Lattice parameters a of crystals of space group Pmn2_1 that contain antimony from calculation

The lattice parameters a in this table belong to 9 crystals of space group Pmn2_1 that contain antimony and result from calculations with PBE in GPAW. You do not need a calculation for the mean atomic mass, since the formula already gives it.

```
crystal	mean atomic mass (u)	a (Å)
In2SbAs	107	4.5266
GaInSb2	107	4.5164
AlGaInSb3	96	4.4921
AlInSbAs	85	4.3859
InCu2Sb	91	4.2600
Ga2SbAs	84	4.2413
Ga6BiSbAs4	87	4.2147
InNi2Sb	88	3.7838
CoSbS	71	3.6401
```

The lattice parameter a is largest for In2SbAs, at 4.5266 Å, and smallest for CoSbS, at 3.6401 Å. Sort the table by mean atomic mass, and the lattice parameter a mostly increases along with it. Compare InNi2Sb and AlInSbAs: the mean atomic mass is 88 u for InNi2Sb and 85 u for AlInSbAs, while the lattice parameter a is 3.7838 Å and 4.3859 Å. So InNi2Sb has the higher mean atomic mass but a smaller lattice parameter a. If you average the lattice parameter a over the 6 crystals that contain indium, you get 4.3275 Å. For the remaining crystals you get 4.0320 Å.